## Films that contain tellurium, with minimum direct gap and surface energy

Below are 12 films that contain tellurium, each with its minimum direct gap and surface energy as calculated with HSE06 in the unnamed code.

| crystal | crystal structure | film | minimum direct gap (eV) | surface energy (J/m²) |
|---|---|---|---|---|
| GaBiTeO6(11-20) | P312 | 7.8 Å | 3.555 | 1.08 |
| Ag2SnTe2Se(010) | Cmc2_1 | 13.4 Å | 0.999 | 0.10 |
| Zn4CdTe4Se(100) | Imm2 | 6.4 Å | 2.561 | 0.30 |
| Sn2Te5(100) | C2/m | 11.7 Å | 1.350 | 0.05 |
| HgZnTe2(110) | I-42d | 6.7 Å | 1.943 | 0.21 |
| TeO2(100) | P4_12_12 | 7.3 Å | 4.292 | 0.36 |
| Zn2BeTeSe2(11-20) | P3m1 | 6.0 Å | 2.921 | 0.40 |
| ZnBeTe2(110) | I-42d | 4.1 Å | 3.478 | 0.27 |
| Mg2Cd3Te3Se2(010) | Cm | 8.9 Å | 2.648 | 0.30 |
| AuSbTe(110) | C2/c | 4.2 Å | 1.125 | 0.09 |
| Ag2SiTe3(010) | Cmc2_1 | 11.4 Å | 1.597 | 0.18 |
| Sr5TeSe4(100) | I4/m | 19.9 Å | 2.945 | 0.50 |

Crystals with a larger minimum direct gap mostly have a higher surface energy too. Ag2SnTe2Se(010) and Sn2Te5(100) are one counterexample. The minimum direct gap of Sn2Te5(100) (1.350 eV) is larger than that of Ag2SnTe2Se(010) (0.999 eV), but the surface energy of Sn2Te5(100) (0.05 J/m²) is lower than that of Ag2SnTe2Se(010) (0.10 J/m²). Another pair that does not fit is TeO2(100) and Sr5TeSe4(100). With 4.292 eV against 2.945 eV, TeO2(100) has the larger minimum direct gap. Its surface energy, however, is lower: 0.36 J/m² for TeO2(100) against 0.50 J/m² for Sr5TeSe4(100). The minimum direct gap ranges from 0.999 eV for Ag2SnTe2Se(010) up to 4.292 eV for TeO2(100).